## Computed band gaps for a set of crystals of three elements

For 8 crystals of three elements, the table reports band gaps as obtained from calculations with PBE+rVV10L. These calculations were carried out in VASP. The geometries used here come from an earlier relaxation with PBEsol. The column of mean atomic masses is derived from the formulas, not from the calculations.

| crystal | mean atomic mass (u) | band gap (eV) |
|---|---|---|
| Si3Ge3N8 (Pm) | 29.59 | 3.273 |
| KLaF4 (P-6m2) | 42.33 | 4.632 |
| CuAg2Sn (Pmn2_1) | 99.50 | 0.000 |
| Ta4CN (P31m) | 124.97 | 0.000 |
| Mg2ZnO3 (P-3m1) | 27.00 | 3.067 |
| Li3AsO4 (I4/mmm) | 19.97 | 1.482 |
| Hf3SnO8 (P-4m2) | 65.18 | 2.612 |
| CsAgO (I4/mmm) | 85.59 | 1.441 |

Crystals with a higher mean atomic mass tend to have a smaller band gap. One exception concerns KLaF4 and Li3AsO4. Of the two, KLaF4 has the higher mean atomic mass, at 42.33 u compared with 19.97 u. Its band gap of 4.632 eV is nevertheless larger than the 1.482 eV found for Li3AsO4.